Computed surface energy and mean nearest-neighbour distance of selected films that contain tin

Listed here are 14 films that contain tin with their surface energy and mean nearest-neighbour distance. The values were calculated with SevenNet-0, using SevenNet.

```
crystal          crystal structure    film  surface energy (J/m²)  mean nearest-neighbour distance (Å)
Fe3Sn(0001)               P6_3/mmc   6.4 Å                  1.390                                 2.52
Si2GeSnC2(010)                  Cm   5.1 Å                  0.902                                 1.98
MgNi2Sn(110)               Heusler   8.6 Å                  0.804                                 2.57
Cd2SnO4(010)                  Pbam   5.0 Å                  0.727                                 2.11
Si3Ge3SnC(010)                  Cm   7.7 Å                  0.680                                 2.18
HgSnCO(11-20)                  R3m  14.5 Å                  0.613                                 2.10
CuAg2Sn(100)                Pmn2_1   6.9 Å                  0.609                                 2.81
Mg2Sn(111)            antifluorite   3.9 Å                  0.560                                 2.92
CuSn(10-10)              NiAs type  14.6 Å                  0.526                                 2.60
MgSnAs2(110)                 I-42d   6.5 Å                  0.487                                 2.61
CuAuSn2(10-10)               P-3m1   7.5 Å                  0.388                                 2.66
CuAgSn(001)                 I4/mmm  19.2 Å                  0.320                                 2.76
Sn2TeSe(11-20)                R-3m   6.5 Å                  0.320                                 2.91
GeSn2Te2Se(010)             P2_1/m   6.5 Å                  0.231                                 2.78
```

A larger mean nearest-neighbour distance generally goes with a lower surface energy in this table, with some exceptions. The tendency does not hold for Mg2Sn(111) and CuAgSn(001). With a mean nearest-neighbour distance of 2.92 Å, Mg2Sn(111) exceeds CuAgSn(001) (2.76 Å), while its surface energy of 0.560 J/m² is higher than the 0.320 J/m² of CuAgSn(001). Of the crystals listed, Mg2Sn(111) has the largest mean nearest-neighbour distance, at 2.92 Å, and Si2GeSnC2(010) the smallest, at 1.98 Å.